### Crystals of space group P4/mmm: mean nearest-neighbour distance, minimum direct gap and elastic constant C12

For 6 crystals of space group P4/mmm we computed the mean nearest-neighbour distance, minimum direct gap and elastic constant C12 with r2SCAN in VASP, and the results are collected in the table.

```
crystal   mean nearest-neighbour distance (Å)  minimum direct gap (eV)  C12 (GPa)
Pb2TeS                                 3.1441                    0.310         49
SrCdO2                                 2.4643                    0.830         84
CaCdO2                                 2.3763                    1.757         90
MgCdO2                                 2.2659                    2.723         97
KLaTi2O6                               2.1009                    2.506        102
TaPbNO2                                2.1878                    0.873        118
```

Among these crystals, Pb2TeS has the lowest elastic constant C12, 49 GPa, while TaPbNO2 has the highest elastic constant C12, 118 GPa. A smaller mean nearest-neighbour distance is usually found in the crystals with a higher elastic constant C12, although not in every case.

The tendency does not hold for TaPbNO2 and KLaTi2O6. The elastic constant C12 of TaPbNO2 is higher, 118 GPa compared with 102 GPa, but its mean nearest-neighbour distance, 2.1878 Å, is larger than that of KLaTi2O6, 2.1009 Å. Moving one element down its group gives the series MgCdO2 97 GPa, CaCdO2 90 GPa, SrCdO2 84 GPa, and the elastic constant C12 decreases at every step.